## Calculated maximum atomic spin moment, density of states near the Fermi level and degree of spin polarisation near the Fermi level for crystals of two elements

For 10 crystals of two elements, the maximum atomic spin moment, density of states near the Fermi level and degree of spin polarisation near the Fermi level were calculated with PBEsol in FLEUR MaX-R8.1. The results are listed in the table below. The structures used here come from an earlier relaxation with PBE.

| crystal | structure | max. spin moment of an atom (μB) | DOS within 0.2 eV of the Fermi level (states/eV per atom) | degree of spin polarisation (%) |
|---|---|---|---|---|
| Fe2Co3 | I4/mmm | 2.74 | 0.737 | 59.5 |
| Fe7Co | Im-3m | 2.46 | 0.771 | 28.9 |
| BeCo | CsCl type | 0.43 | 0.936 | 54.7 |
| FeAg | P4/mmm | 2.90 | 0.989 | 71.0 |
| CoPd | P3m1 | 2.04 | 1.045 | 69.3 |
| Fe3Pd2 | R-3m | 2.98 | 1.050 | 70.8 |
| Co3Ir | Pmm2 | 1.81 | 1.135 | 15.2 |
| TiCo3 | Cu3Au type | 1.10 | 1.164 | 71.5 |
| FeNi2 | cubic Laves | 2.98 | 1.298 | 71.2 |
| Co2Ir | C2/c | 1.58 | 1.327 | 1.2 |

Co2Ir has the highest density of states near the Fermi level in the table (1.327 states/eV per atom). The lowest density of states near the Fermi level is found for Fe2Co3 (0.737 states/eV per atom). In this set of crystals, density of states near the Fermi level and degree of spin polarisation near the Fermi level appear to be unrelated.